This table gives the lattice parameter c, density and band gap for 8 crystals of space group I4/m. The values come from calculations with SCAN+rVV10, done in VASP 6.6.1.

| crystal | c (Å) | density (g/cm³) | band gap (eV) |
|---|---|---|---|
| Sr2TiPtO6 | 7.8903 | 7.1 | 1.436 |
| Ba4PbO5 | 5.4544 | 6.9 | 2.491 |
| Ba4CdO5 | 5.4343 | 6.4 | 2.582 |
| Ca2TiPtO6 | 7.8319 | 6.1 | 1.395 |
| Ba4SrO5 | 5.4460 | 5.9 | 2.432 |
| Ga2Te5 | 6.8639 | 5.9 | 1.052 |
| Ba4MgO5 | 5.3708 | 5.9 | 2.580 |
| Ba4CaO5 | 5.3991 | 5.7 | 2.475 |

The lattice parameter c is largest for Sr2TiPtO6, with 7.8903 Å. It is smallest for Ba4MgO5, with 5.3708 Å. Most crystals with a larger band gap have a smaller lattice parameter c. The rule is not strict. Sr2TiPtO6 does not fit the pattern when set beside Ga2Te5. Its band gap is larger (1.436 eV against 1.052 eV). Its lattice parameter c is larger (7.8903 Å against 6.8639 Å). Consider Ba4MgO5 5.3708 Å, Ba4CaO5 5.3991 Å, Ba4SrO5 5.4460 Å. Only one element changes, going down its group. The lattice parameter c grows each time. If only the 5 crystals that contain barium are counted, the mean lattice parameter c is 5.4209 Å. The other crystals give a mean of 7.5287 Å.